Computed maximum zone-centre phonon frequency without LO shift and density, crystals that contain oxygen

Scope: 6 crystals that contain oxygen. Quantities: maximum zone-centre phonon frequency without LO shift and density. Method: r2SCAN, run in VASP. Mean atomic mass is derived from the formula, not from the calculations.

| crystal | structure | mean atomic mass (u) | max. phonon at Γ, no LO shift (cm⁻¹) | density (g/cm³) |
|---|---|---|---|---|
| PbO2 | rutile | 79.73 | 638.0 | 9.33 |
| SrTaO3 | cubic perovskite | 63.31 | 631.5 | 7.98 |
| OsO3 | ReO3 type | 59.56 | 727.1 | 7.52 |
| WO3 | P4/ncc | 57.96 | 1077.6 | 7.08 |
| NbAlO4 | P-4m2 | 30.65 | 744.2 | 5.18 |
| Li3ClO | Pm-3m | 14.45 | 578.9 | 2.10 |

The density ranges from 2.10 g/cm³ for Li3ClO to 9.33 g/cm³ for PbO2. Sorted by density, the crystals stand in exactly the same order as sorted by mean atomic mass, without exception.